Here are 9 elemental crystals. The columns show density of states near the Fermi level, mean nearest-neighbour distance and Fermi velocity. These are calculated values. The method is vdW-DF, and the program is SIESTA.

```
crystal,structure,DOS within 0.2 eV of the Fermi level (states/eV per atom),mean nearest-neighbour distance (Å),mean Fermi velocity (×10⁵ m/s)
Ti,P6/mmm,1.02,2.730,2.1
W,fcc,1.33,2.877,4.6
Al,fcc,0.42,2.890,14.5
Ti,hcp,1.18,2.903,2.6
Ti,fcc,1.78,2.933,3.3
Li,R-3m,0.49,3.047,7.7
Na,bcc,0.43,3.644,11.6
Ca,fcc,1.21,3.885,4.0
Ba,bcc,0.95,4.207,4.5
```

Compare the density of states near the Fermi level with the Fermi velocity. Crystals with a higher density of states near the Fermi level mostly have a lower Fermi velocity. This is a tendency, not a rule. An exception is W compared with Ti (P6/mmm). Its density of states near the Fermi level is higher: 1.33 states/eV per atom versus 1.02 states/eV per atom. Its Fermi velocity is higher: 4.6 ×10⁵ m/s versus 2.1 ×10⁵ m/s.